For each of 11 crystals that contain zirconium, the file records the volume per atom, Young's modulus and bulk modulus as calculated with PET-OMAD-S using UPET.

```
crystal             volume per atom (Å³)  Young's modulus (GPa)  bulk modulus (GPa)
ZrZnCu2S4 (I-42m)                   19.3                     52                82.2
Zr2Si2SeS (P4mm)                    17.3                    186               117.6
Zr4TeSeN4 (C2/m)                    15.7                    183               145.8
Zr2HfSi3N8 (P1)                     11.6                    195               149.7
ZrMoSiGe (P4/mmm)                   16.0                     99               152.6
ZrSi3C4 (Amm2)                      11.8                    216               180.3
Zr3Hf3N8 (Imm2)                     13.1                    297               211.6
Zr3MoC4 (C2/m)                      11.9                    376               237.2
Zr2Hf2CN3 (I4/mmm)                  11.8                    381               243.0
ZrHfTi2N4 (Cmmm)                    10.5                    382               264.7
ZrTa2C3 (I4/mmm)                    11.4                    395               275.1
```

Of the crystals listed, ZrHfTi2N4 has the smallest volume per atom (10.5 Å³) and ZrZnCu2S4 the largest (19.3 Å³). As a rule, though not without exception, a larger volume per atom is accompanied by a lower Young's modulus in this set. One counter-example is Zr3MoC4, whose volume per atom of 11.9 Å³ is larger than the 11.6 Å³ of Zr2HfSi3N8. Even so, its Young's modulus is higher, at 376 GPa compared with 195 GPa. Of the crystals in the table, 4 contain carbon. Their mean volume per atom is 11.7 Å³, whereas the others average 14.8 Å³. Zr2HfSi3N8 (11.6 Å³) and ZrTa2C3 (11.4 Å³) are almost matched in volume per atom, yet their Young's modulus differs noticeably, at 195 GPa and 395 GPa respectively.